**Computed density of states near the Fermi level, density and Fermi velocity for crystals that contain nickel**

I ran PBE calculations in VASP 6.6.1 for 14 crystals that contain nickel, and the table below gives the density of states near the Fermi level, density and Fermi velocity that came out of them.

```json
[
  {"crystal": "In2NiSn", "structure": "P4/mmm", "DOS within 0.2 eV of the Fermi level (states/eV per atom)": 0.50, "density (g/cm³)": 7.904, "mean Fermi velocity (×10⁵ m/s)": 7.29},
  {"crystal": "TiGaNiCu", "structure": "P4mm", "DOS within 0.2 eV of the Fermi level (states/eV per atom)": 0.53, "density (g/cm³)": 7.232, "mean Fermi velocity (×10⁵ m/s)": 3.52},
  {"crystal": "AlNiCu", "structure": "I-4m2", "DOS within 0.2 eV of the Fermi level (states/eV per atom)": 0.55, "density (g/cm³)": 5.731, "mean Fermi velocity (×10⁵ m/s)": 6.96},
  {"crystal": "MgZnFeNi", "structure": "Pmm2", "DOS within 0.2 eV of the Fermi level (states/eV per atom)": 0.58, "density (g/cm³)": 6.247, "mean Fermi velocity (×10⁵ m/s)": 3.79},
  {"crystal": "MnTlNi2", "structure": "Heusler", "DOS within 0.2 eV of the Fermi level (states/eV per atom)": 0.70, "density (g/cm³)": 10.833, "mean Fermi velocity (×10⁵ m/s)": 4.55},
  {"crystal": "CdNiSe2", "structure": "R3m", "DOS within 0.2 eV of the Fermi level (states/eV per atom)": 0.80, "density (g/cm³)": 5.679, "mean Fermi velocity (×10⁵ m/s)": 3.14},
  {"crystal": "LiNiRhBi", "structure": "F-43m", "DOS within 0.2 eV of the Fermi level (states/eV per atom)": 0.87, "density (g/cm³)": 10.083, "mean Fermi velocity (×10⁵ m/s)": 3.49},
  {"crystal": "NiCu2Ru", "structure": "R3m", "DOS within 0.2 eV of the Fermi level (states/eV per atom)": 1.00, "density (g/cm³)": 9.648, "mean Fermi velocity (×10⁵ m/s)": 3.25},
  {"crystal": "NiSnPF", "structure": "P4/mmm", "DOS within 0.2 eV of the Fermi level (states/eV per atom)": 1.07, "density (g/cm³)": 5.432, "mean Fermi velocity (×10⁵ m/s)": 2.32},
  {"crystal": "Ta3Ni", "structure": "Cu3Au type", "DOS within 0.2 eV of the Fermi level (states/eV per atom)": 1.18, "density (g/cm³)": 15.046, "mean Fermi velocity (×10⁵ m/s)": 3.52},
  {"crystal": "FeCoNiPb", "structure": "F-43m", "DOS within 0.2 eV of the Fermi level (states/eV per atom)": 1.28, "density (g/cm³)": 11.041, "mean Fermi velocity (×10⁵ m/s)": 2.01},
  {"crystal": "NiPtRu2", "structure": "P-6m2", "DOS within 0.2 eV of the Fermi level (states/eV per atom)": 1.34, "density (g/cm³)": 13.863, "mean Fermi velocity (×10⁵ m/s)": 2.95},
  {"crystal": "Mn2CoNi", "structure": "Pmm2", "DOS within 0.2 eV of the Fermi level (states/eV per atom)": 1.36, "density (g/cm³)": 8.935, "mean Fermi velocity (×10⁵ m/s)": 2.17},
  {"crystal": "MnCoNi", "structure": "P3m1", "DOS within 0.2 eV of the Fermi level (states/eV per atom)": 1.65, "density (g/cm³)": 8.476, "mean Fermi velocity (×10⁵ m/s)": 1.97}
]
```

The Fermi velocity and the density of states near the Fermi level broadly run against each other here, so that a higher Fermi velocity usually comes with a lower density of states near the Fermi level. Not every pair fits, though. Ta3Ni has a Fermi velocity of 3.52 ×10⁵ m/s and CdNiSe2 one of 3.14 ×10⁵ m/s, so Ta3Ni is the one with the higher Fermi velocity, and still its density of states near the Fermi level of 1.18 states/eV per atom is higher than the 0.80 states/eV per atom of CdNiSe2. The 3 crystals that contain cobalt have a mean density of states near the Fermi level of 1.43 states/eV per atom, while the others average 0.83 states/eV per atom.

Keep in mind that PBE tends to give slightly larger volumes than measured, so the densities are slightly too low.